# Band gap and surface energy for a set of films that contain lithium

Here are calculated values for 13 films that contain lithium, covering band gap and surface energy, obtained with PBEsol using FLEUR.

| crystal | crystal structure | film | band gap (eV) | surface energy (J/m²) |
|---|---|---|---|---|
| LiSbTe2(10-10) | P-3m1 | 3.7 Å | 0.00 | 0.462 |
| Li3Bi(0001) | P6_3/mmc | 12.7 Å | 0.69 | 0.368 |
| LiPd(110) | CsCl type | 6.2 Å | 0.00 | 1.218 |
| LiCuO2(100) | C2/m | 12.5 Å | 0.24 | 0.246 |
| LiAg2Br3(100) | Cmmm | 8.4 Å | 0.88 | 0.175 |
| LiZr(100) | P4/nmm | 4.5 Å | 0.00 | 1.312 |
| LiAg2Sn(110) | Heusler | 9.3 Å | 0.00 | 0.728 |
| LiH(110) | rock salt | 4.2 Å | 2.60 | 0.858 |
| NaLiCl2(11-20) | R-3m | 11.3 Å | 4.78 | 0.316 |
| LiCl(001) | rock salt | 10.2 Å | 5.98 | 0.175 |
| Li2Se(111) | antifluorite | 3.4 Å | 3.23 | 0.358 |
| LiSc(110) | P4/mmm | 12.5 Å | 0.00 | 0.929 |
| LiCdAg2(110) | Heusler | 9.1 Å | 0.00 | 0.877 |

There is a general tendency for the surface energy to be lower where the band gap is larger, with some exceptions. The trend breaks for LiH(110) relative to LiCuO2(100), where a larger band gap (2.60 eV rather than 0.24 eV) comes with a surface energy that is higher, namely 0.858 J/m² rather than 0.246 J/m². Likewise, the band gap of NaLiCl2(11-20) is larger than that of LiAg2Br3(100) (4.78 eV compared with 0.88 eV), although its surface energy (0.316 J/m²) is higher than the 0.175 J/m² found for LiAg2Br3(100).